Listed here are 9 point defects in crystals that contain gallium with their defect formation energy, maximum shift of a host atom and outward shift of the neighbours, calculated with MACE-MPA-0 in MACE 0.3.16.

```
crystal,crystal structure,defect,defect formation energy (eV),max. shift of a host atom (Å),mean outward shift of neighbours (Å)
Al7GaN8,Pmm2,"Al vacancy (site 2 of 5), cell of 31 atoms",8.32,0.82,0.457
GaAlN2,P3m1,"Ga vacancy (site 3 of 3), cell of 47 atoms",6.33,0.31,0.137
Al5GaAs6,Pmm2,"Al vacancy (site 1 of 3), cell of 23 atoms",3.29,0.80,0.221
Al3Ga2P5,Cm,"P vacancy (site 1 of 5), cell of 29 atoms",2.99,0.42,-0.359
Hf5Ga3,P6_3/mcm,"Ga vacancy, cell of 31 atoms",2.99,0.16,-0.023
GaAs,wurtzite,"Ga-on-As antisite, cell of 36 atoms",0.63,0.03,-0.013
GaInAs2,Cm,"In-on-Ga antisite (site 1 of 3), cell of 24 atoms",0.22,0.13,0.117
Ga3In4As7,C2,"In-on-Ga antisite (site 2 of 2), cell of 28 atoms",0.21,0.14,0.133
Ga2Ag2Te3S,C2,"S-on-Te antisite (site 1 of 2), cell of 32 atoms",-0.09,0.23,-0.214
```

Crystals with a larger maximum shift of a host atom mostly have a higher defect formation energy as well. The S-on-Te antisite in Ga2Ag2Te3S and the Ga-on-As antisite in GaAs go against this tendency. The maximum shift of a host atom of the S-on-Te antisite in Ga2Ag2Te3S is larger (0.23 Å against 0.03 Å), yet its defect formation energy is lower (-0.09 eV against 0.63 eV). Averaged over the 4 crystals that contain aluminium, the maximum shift of a host atom is 0.59 Å. The other crystals average 0.14 Å. The maximum shift of a host atom ranges from 0.03 Å for the Ga-on-As antisite in GaAs to 0.82 Å for the Al vacancy in Al7GaN8. The defects carry no charge. Their energies refer to atoms exchanged with the pure elements.